Density, formation energy, volume per atom and density of states near the Fermi level for crystals that contain gold: calculated values

The table below lists density, formation energy, volume per atom and density of states near the Fermi level for 7 crystals that contain gold, all calculated with PBE+D3(BJ) in GPAW 26.7.0.

| crystal | structure | density (g/cm³) | formation energy (eV/atom) | volume per atom (Å³) | DOS within 0.2 eV of the Fermi level (states/eV per atom) |
|---|---|---|---|---|---|
| CdAu2GeO4 | P-3m1 | 9.8 | -0.453 | 13.583 | 0.5 |
| AuSe3 | P4/mmm | 8.4 | 0.081 | 21.534 | 0.4 |
| In4Au3Sn | P4mm | 11.1 | -0.098 | 21.833 | 0.4 |
| LiAuGe | P6_3/mmc | 9.4 | -0.412 | 16.284 | 0.3 |
| GaAuSe2 | P4/nmm | 8.8 | -0.234 | 19.980 | 0.3 |
| AlAuPCl | R3m | 6.3 | -0.288 | 19.273 | 0.2 |
| GaAuS2 | R3m | 6.2 | -0.307 | 22.204 | 0.2 |

Of all entries, In4Au3Sn has the highest density, at 11.1 g/cm³, and GaAuS2 the lowest, at 6.2 g/cm³. As a rule, crystals with a higher density here also have a higher density of states near the Fermi level, though not every pair follows it. Look at LiAuGe and AuSe3 to see that the rule is not strict: LiAuGe has a higher density (9.4 g/cm³ against 8.4 g/cm³), but a lower density of states near the Fermi level (0.3 states/eV per atom against 0.4 states/eV per atom).